The mean nearest-neighbour distance, minimum direct gap and density of crystals that contain magnesium

Using r2SCAN+rVV10 as implemented in the unnamed plane-wave code, the mean nearest-neighbour distance, minimum direct gap and density were computed for 13 crystals that contain magnesium. The table summarizes these values. The column for mean atomic mass comes from the chemical formula alone and not from the calculations.

```json
[
  {"crystal": "MgZn3O4", "structure": "P-4m2", "mean nearest-neighbour distance (Å)": 1.9636, "minimum direct gap (eV)": 1.7, "density (g/cm³)": 5.046, "mean atomic mass (u)": 35.56},
  {"crystal": "MgZnSi2N4", "structure": "Pc", "mean nearest-neighbour distance (Å)": 1.8152, "minimum direct gap (eV)": 4.6, "density (g/cm³)": 4.037, "mean atomic mass (u)": 25.24},
  {"crystal": "MgZn2Cd3O6", "structure": "P31m", "mean nearest-neighbour distance (Å)": 2.0115, "minimum direct gap (eV)": 0.7, "density (g/cm³)": 5.904, "mean atomic mass (u)": 49.02},
  {"crystal": "MgZrO3", "structure": "Imma", "mean nearest-neighbour distance (Å)": 2.0362, "minimum direct gap (eV)": 3.7, "density (g/cm³)": 4.612, "mean atomic mass (u)": 32.71},
  {"crystal": "MgZn4O5", "structure": "I-4m2", "mean nearest-neighbour distance (Å)": 1.9639, "minimum direct gap (eV)": 1.5, "density (g/cm³)": 5.193, "mean atomic mass (u)": 36.58},
  {"crystal": "Mg4HfSnO8", "structure": "C2/m", "mean nearest-neighbour distance (Å)": 2.0154, "minimum direct gap (eV)": 3.8, "density (g/cm³)": 5.368, "mean atomic mass (u)": 37.32},
  {"crystal": "Mg3ZnO4", "structure": "Cmmm", "mean nearest-neighbour distance (Å)": 2.0944, "minimum direct gap (eV)": 4.3, "density (g/cm³)": 4.499, "mean atomic mass (u)": 25.29},
  {"crystal": "MgNb2S4", "structure": "Pnnm", "mean nearest-neighbour distance (Å)": 2.4820, "minimum direct gap (eV)": 1.1, "density (g/cm³)": 4.486, "mean atomic mass (u)": 48.34},
  {"crystal": "MgHfGe2O5", "structure": "P3m1", "mean nearest-neighbour distance (Å)": 2.0106, "minimum direct gap (eV)": 1.5, "density (g/cm³)": 5.263, "mean atomic mass (u)": 47.56},
  {"crystal": "MgZnO2", "structure": "Pmc2_1", "mean nearest-neighbour distance (Å)": 1.9595, "minimum direct gap (eV)": 2.6, "density (g/cm³)": 4.312, "mean atomic mass (u)": 30.42},
  {"crystal": "MgSnSe2", "structure": "P4/nmm", "mean nearest-neighbour distance (Å)": 2.7099, "minimum direct gap (eV)": 0.9, "density (g/cm³)": 4.331, "mean atomic mass (u)": 75.24},
  {"crystal": "MgZnO2", "structure": "R-3m", "mean nearest-neighbour distance (Å)": 2.1033, "minimum direct gap (eV)": 3.7, "density (g/cm³)": 5.357, "mean atomic mass (u)": 30.42},
  {"crystal": "MgPbSeS", "structure": "R3m", "mean nearest-neighbour distance (Å)": 2.5593, "minimum direct gap (eV)": 2.6, "density (g/cm³)": 5.239, "mean atomic mass (u)": 85.63}
]
```

Crystals with a larger minimum direct gap tend to have a lower mean atomic mass, although the relation is not strict. Not every pair follows this rule. With 3.8 eV against 2.6 eV, Mg4HfSnO8 has a larger minimum direct gap than MgZnO2 (Pmc2_1), but its mean atomic mass is higher: 37.32 u compared with 30.42 u.